## Calculated densities of crystals that contain silver

The 6 crystals that contain silver in the table are listed with their densities. These were obtained from calculations with revPBE+D3(BJ) in SIESTA 5.4.2. Mean atomic masses are obtained from the formulas, independently of any calculation.

| crystal | density (g/cm³) | mean atomic mass (u) |
|---|---|---|
| Ag2HgI4 (I-4) | 6.1 | 131.99 |
| GaAgSe2 (I-42d) | 5.5 | 83.88 |
| Cs2AgSbCl6 (Fm-3m) | 3.7 | 70.81 |
| CsKAgSbCl6 (F-43m) | 3.3 | 61.43 |
| K2AgSbCl6 (Fm-3m) | 2.9 | 52.05 |
| Na3Ag2F5 (R-3m) | 4.6 | 37.97 |

Crystals with a higher mean atomic mass mostly have a higher density as well. CsKAgSbCl6 and Na3Ag2F5 run against this tendency. CsKAgSbCl6 has the higher mean atomic mass, 61.43 u against 37.97 u, but its density, 3.3 g/cm³, is lower than the 4.6 g/cm³ of Na3Ag2F5. Why is CsKAgSbCl6 less dense than Na3Ag2F5 despite its heavier atoms? Its volume per atom is 30.72 Å³, that of Na3Ag2F5 is 13.70 Å³. As density is the ratio of mean atomic mass to volume per atom, the larger volume per atom of CsKAgSbCl6 explains the result. Highest value of density: Ag2HgI4, 6.1 g/cm³. Lowest value: K2AgSbCl6, 2.9 g/cm³.